**Crystals that contain oxygen: formation energy and volume per atom**

Using PBE+U in VASP, the formation energy and volume per atom were calculated for 11 crystals that contain oxygen, and these values make up the table below.

| crystal | formation energy (eV/atom) | volume per atom (Å³) |
|---|---|---|
| VTl5O5 (C2/m) | -1.293 | 19.83 |
| SrCo2Re2O7 (R32) | -1.542 | 19.75 |
| NbNi5O8 (C2/m) | -1.581 | 11.06 |
| LiFeRhO4 (Imma) | -1.648 | 11.00 |
| NiPt2P2O10 (P2_1/c) | -1.730 | 11.85 |
| Sr2Ni2O5 (Pbam) | -1.951 | 12.86 |
| SrFe2C2O7 (C2) | -2.005 | 15.63 |
| Fe4B3SbO10 (Cm) | -2.077 | 11.61 |
| DyFe3B4O12 (R32) | -2.588 | 10.23 |
| Ba5V3Cr2O15 (Cm) | -2.816 | 13.54 |
| TbVO4 (I4_1/amd) | -3.214 | 13.91 |

Of all the crystals in the table, VTl5O5 has the highest formation energy at -1.293 eV/atom, while TbVO4 has the lowest formation energy at -3.214 eV/atom. Comparing the formation energy with the volume per atom, no clear relation between the two can be seen for these crystals. Among the 3 crystals that contain vanadium, the formation energy averages -2.441 eV/atom, whereas the other crystals average -1.890 eV/atom.